This page lists the density of states near the Fermi level and mean nearest-neighbour distance of 12 films that contain germanium. I calculated all values with PBEsol in VASP 6.6.1.

| crystal | crystal structure | film | DOS within 0.2 eV of the Fermi level (states/eV per atom) | mean nearest-neighbour distance (Å) |
|---|---|---|---|---|
| Si2GeC(11-20) | R3m | 7.0 Å | 0.23 | 2.00 |
| NiPdSiGe(100) | Pmn2_1 | 5.2 Å | 0.44 | 2.31 |
| NiIrSiGe(110) | Pmm2 | 9.1 Å | 0.38 | 2.38 |
| CoGe(110) | CsCl type | 8.2 Å | 0.82 | 2.41 |
| CeNi2Ge2(100) | I4/mmm | 8.2 Å | 1.62 | 2.43 |
| PdIrGe2(010) | Pmc2_1 | 18.6 Å | 0.22 | 2.46 |
| NiRuGe2(110) | P4/mmm | 6.4 Å | 0.63 | 2.50 |
| LiPd2Ge(110) | Heusler | 8.5 Å | 0.39 | 2.52 |
| PtGe(010) | Pnma | 3.7 Å | 0.30 | 2.53 |
| TiGeSb(100) | P4/nmm | 7.4 Å | 0.75 | 2.67 |
| Hf2Ge(101) | – | 8 Å, Hf at the surface | 0.72 | 2.74 |
| Na6ZnGe2(010) | C2/m | 10.4 Å | 0.21 | 2.77 |

Mean nearest-neighbour distance ranges from 2.00 Å for Si2GeC(11-20) up to 2.77 Å for Na6ZnGe2(010). Knowing the density of states near the Fermi level of a crystal here tells you little about its mean nearest-neighbour distance.